**Electron affinity, band gap and ionisation energy of films that contain phosphorus: calculated values**

We calculated the electron affinity, band gap and ionisation energy of 12 films that contain phosphorus with PBE+D3, running CP2K, and the values are set out in the table below. The crystal structures had been relaxed beforehand with PBEsol.

| crystal | crystal structure | film | electron affinity (eV) | band gap (eV) | ionisation energy (eV) |
|---|---|---|---|---|---|
| Si6P2N4O3(010) | – | 8 Å, P at the surface | 4.1 | 1.43 | 5.5 |
| Ba2Ag2BiP(11-20) | P-6m2 | 9.4 Å | 2.9 | 0.58 | 3.5 |
| AlInAsP(11-20) | P3m1 | 6.1 Å | 4.6 | 0.84 | 5.4 |
| MgGeAsP(11-20) | R3m | 8.0 Å | 4.5 | 0.40 | 4.9 |
| Al4InP5(11-20) | R3m | 7.8 Å | 4.3 | 1.39 | 5.7 |
| Al5As2P3(100) | Imm2 | 3.9 Å | 3.9 | 2.20 | 6.1 |
| AlB2PN2(100) | Imm2 | 5.1 Å | 4.5 | 0.63 | 5.2 |
| Na3PS4(001) | I-43m | 13.8 Å | 3.4 | 2.42 | 5.8 |
| Al2BP3(100) | I-4m2 | 7.2 Å | 5.0 | 0.29 | 5.3 |
| Al2Ga3P5(11-20) | R3m | 3.9 Å | 3.9 | 2.02 | 5.9 |
| Ga2In3As2P3(11-20) | R3m | 6.1 Å | 4.7 | 0.50 | 5.2 |
| Al2PN(11-20) | R3m | 8.6 Å | 4.3 | 0.72 | 5.0 |

As a tendency, the band gap increased along with the ionisation energy across the table. This did not hold for Al2BP3(100) and Ba2Ag2BiP(11-20). The ionisation energy of Al2BP3(100) was higher (5.3 eV against 3.5 eV), while its band gap was smaller (0.29 eV against 0.58 eV). Among the crystals of the table, Na3PS4(001) had the largest band gap, at 2.42 eV, and Al2BP3(100) the smallest, at 0.29 eV. Although Al4InP5(11-20) and Na3PS4(001) hardly differed in ionisation energy (5.7 eV against 5.8 eV), they differed clearly in band gap, which was 1.39 eV for Al4InP5(11-20) and 2.42 eV for Na3PS4(001).